Using SIESTA and PBE+D3(BJ), we obtained the minimum direct gaps of 9 crystals that contain indium, listed in the table that follows. All structures were taken from an earlier relaxation with PBEsol. We include the mean atomic mass for reference. It is obtained from the formula, not computed.

```
crystal,structure,minimum direct gap (eV),mean atomic mass (u)
Al2GaInO6,Pm,2.0,33.45
AlGaIn2S6,Cm,1.7,51.87
Al2GaInS6,Pm,1.5,43.09
Ga2InP3,P3m1,1.2,57.86
In2CdO4,spinel,1.2,58.01
Ga3InN4,P-4m2,1.0,47.50
InAuS3,C2/c,0.5,81.59
AlGa3In2As6,Cm,0.3,76.28
In2AsP,Pmm2,0.3,83.88
```

Averaged over the 6 crystals that contain gallium, the minimum direct gap is 1.3 eV. For the remaining crystals it is 0.7 eV. On the whole, the minimum direct gap falls as the mean atomic mass rises. One exception is given by Ga2InP3 and Ga3InN4: the mean atomic mass is higher for Ga2InP3 (57.86 u) than for Ga3InN4 (47.50 u), while the minimum direct gap is larger for Ga2InP3 (1.2 eV) than for Ga3InN4 (1.0 eV).